Each row of the table is one of 8 crystals of space group R-3m that contain selenium, and the columns give the shear modulus, mean nearest-neighbour distance and bulk modulus. All values come from calculations with r2SCAN, run in VASP 6.6.1.

```
crystal,shear modulus (GPa),mean nearest-neighbour distance (Å),bulk modulus (GPa)
Rh3Si2Se2,65,2.44,133.3
Rh3Ge2Se2,58,2.48,119.3
Cd2SeS,36,2.77,75.6
AlCuSe2,19,2.33,66.7
LuTlSe2,27,2.95,44.3
YTlSe2,25,2.99,43.4
LaTlSe2,21,3.11,38.7
Sn2Te3Se,12,2.87,27.4
```

The largest mean nearest-neighbour distance in the table belongs to LaTlSe2, at 3.11 Å. The smallest belongs to AlCuSe2, at 2.33 Å. There is a tendency, with some exceptions, for the bulk modulus to be lower in crystals where the mean nearest-neighbour distance is larger. Compare Rh3Ge2Se2 with AlCuSe2. Although Rh3Ge2Se2 has the larger mean nearest-neighbour distance (2.48 Å, against 2.33 Å for AlCuSe2), its bulk modulus of 119.3 GPa is higher than the 66.7 GPa of AlCuSe2.